Calculated values of the minimum direct gaps for 17 crystals that contain bismuth are collected in the table. The calculations used GLLB-SC in GPAW 26.7.0. Structures were not relaxed with the method used here but earlier, with PBEsol. The mean atomic mass is not a result of the calculations. It follows directly from the formula.

| crystal | structure | minimum direct gap (eV) | mean atomic mass (u) |
|---|---|---|---|
| LiTi2BiO6 | R3 | 4.45 | 40.76 |
| SrCdBiF | P4/nmm | 0.98 | 107.00 |
| TlBiCl4 | Cmmm | 3.21 | 92.53 |
| BiCl3 | ReO3 type | 2.30 | 78.83 |
| ScBiO3 | P4mm | 4.23 | 60.39 |
| BiSbTe2S | Pm | 0.66 | 123.60 |
| ScAl2BiO6 | I-42m | 4.91 | 40.39 |
| AlB2BiO6 | C2 | 7.37 | 35.36 |
| BiPO4 | Cmcm | 6.71 | 50.66 |
| LiZr2BiSe6 | Pmm2 | 1.71 | 87.22 |
| BiSeCl | Pnma | 2.94 | 107.80 |
| MgTiBi2O6 | R-3 | 4.41 | 58.61 |
| BiSbO4 | C2/c | 4.91 | 65.79 |
| CsKAgBiBr6 | F-43m | 3.35 | 96.83 |
| Bi2SO2 | I4/mmm | 2.61 | 96.40 |
| WBi2O6 | Cmce | 1.59 | 77.53 |
| BiO2 | C2/c | 2.25 | 80.33 |

A higher mean atomic mass mostly goes with a smaller minimum direct gap in this table. Compare CsKAgBiBr6 with WBi2O6. The mean atomic mass of CsKAgBiBr6 is higher (96.83 u against 77.53 u), while its minimum direct gap is larger (3.35 eV against 1.59 eV).